**Crystals of space group P-62m that contain germanium: density, lattice parameter a, maximum atomic spin moment and degree of spin polarisation near the Fermi level**

Calculations with VASP at the PBE level furnish the density, lattice parameter a, maximum atomic spin moment and degree of spin polarisation near the Fermi level of the 9 crystals of space group P-62m that contain germanium collected in the following table.

```
crystal      density (g/cm³)   a (Å)  max. spin moment of an atom (μB)  degree of spin polarisation (%)
Ti3V3Si2Ge               5.3  6.7299                              0.56                            46.47
Ti3Co3Si2Ge              6.2  6.0454                              0.06                             1.63
Ti3Co3SiGe2              6.8  6.1666                              0.22                             9.92
Zr3Co3Si2Ge              7.1  6.3610                              0.33                            10.08
Co6Si2Ge                 7.6  5.8577                              1.18                            52.76
CoMoGe                   9.2  6.0895                              0.84                            19.09
CoPdGe                   9.6  6.1972                              0.79                            55.02
Hf3Co3Si2Ge             10.5  6.2960                              0.24                             3.68
HfFeGe                  11.1  6.6820                              1.04                            40.57
```

No crystal in the table exceeds Co6Si2Ge in maximum atomic spin moment (1.18 μB), and none falls below Ti3Co3Si2Ge (0.06 μB). Taken as a whole, the table shows the maximum atomic spin moment increasing with the degree of spin polarisation near the Fermi level, albeit not in every case.

The tendency does not hold for Ti3V3Si2Ge and CoMoGe. Although the degree of spin polarisation near the Fermi level of Ti3V3Si2Ge is higher (46.47 % as against 19.09 %), its maximum atomic spin moment of 0.56 μB is smaller than the 0.84 μB of CoMoGe. Likewise, CoPdGe has a higher degree of spin polarisation near the Fermi level than HfFeGe (55.02 % and 40.57 % respectively), but the maximum atomic spin moment of CoPdGe, at 0.79 μB, is smaller than that of HfFeGe, at 1.04 μB. Replacing one element by the one below it in the same group does not change the maximum atomic spin moment in a consistent direction, as the series Ti3Co3Si2Ge 0.06 μB, Zr3Co3Si2Ge 0.33 μB, Hf3Co3Si2Ge 0.24 μB shows. These results do not show that all of the crystals can be made. Some of them have so far been described only on paper.